### Data: elastic constant C44, transverse speed of sound, mean nearest-neighbour distance and longitudinal speed of sound of crystals that contain tantalum

Below are elastic constant C44, transverse speed of sound, mean nearest-neighbour distance and longitudinal speed of sound for 7 crystals that contain tantalum. The values were computed with PET-MAD-S 1.6+D3(BJ), using UPET 0.3.1.

| crystal | structure | C44 (GPa) | transverse speed of sound (km/s) | mean nearest-neighbour distance (Å) | longitudinal speed of sound (km/s) |
|---|---|---|---|---|---|
| TaAs | I4_1md | 88.99 | 2.8 | 2.599 | 4.839 |
| TaAgO3 | Fd-3m | 70.81 | 2.8 | 2.102 | 5.151 |
| TaRuAs | half-Heusler | 81.61 | 2.5 | 2.558 | 5.063 |
| TaRuP | half-Heusler | 90.32 | 2.8 | 2.522 | 5.638 |
| TaRuBi | half-Heusler | 44.06 | 2.0 | 2.692 | 4.422 |
| TaN | I4_1md | 232.62 | 4.0 | 2.201 | 6.316 |
| TaP | I4_1md | 102.27 | 3.0 | 2.512 | 5.289 |

The highest transverse speed of sound belongs to TaN, at 4.0 km/s. The lowest belongs to TaRuBi, at 2.0 km/s. Crystals with a higher elastic constant C44 mostly have a higher transverse speed of sound as well. One exception: TaRuAs, with elastic constant C44 81.61 GPa, has a transverse speed of sound of 2.5 km/s, while TaAgO3, with elastic constant C44 70.81 GPa, has 2.8 km/s. So TaRuAs has the higher elastic constant C44 but its transverse speed of sound is lower. With only one element changing down its group, the transverse speed of sound drops at each step (TaN 4.0 km/s, TaP 3.0 km/s, TaAs 2.8 km/s).